Calculated density, formation energy and volume per atom across crystals of space group I4/mmm

For 8 crystals of space group I4/mmm, the density, formation energy and volume per atom listed here were calculated with PBEsol, using the unnamed plane-wave code.

```
crystal	density (g/cm³)	formation energy (eV/atom)	volume per atom (Å³)
SrCa5Nb2O8	4.9	-2.4832	12.8
Mg3In2O5F2	4.4	-1.9566	13.1
Ba3Zr2Te7	5.7	-1.2233	36.0
Al2CoNi5	7.7	-0.3860	10.9
W2Si3	11.0	-0.2153	13.6
InNiSn	8.5	-0.1534	19.1
TlCu2Te2	8.3	-0.1211	23.5
ZnAg3Pt4	15.8	-0.0695	15.3
```

Where the density is higher, the formation energy is usually higher too. An exception appears with W2Si3 and TlCu2Te2. Although W2Si3 has the higher density (11.0 g/cm³ against 8.3 g/cm³), its formation energy of -0.2153 eV/atom is lower than the -0.1211 eV/atom of TlCu2Te2. Between Mg3In2O5F2 and ZnAg3Pt4 lies the full spread in density, from 4.4 g/cm³ to 15.8 g/cm³.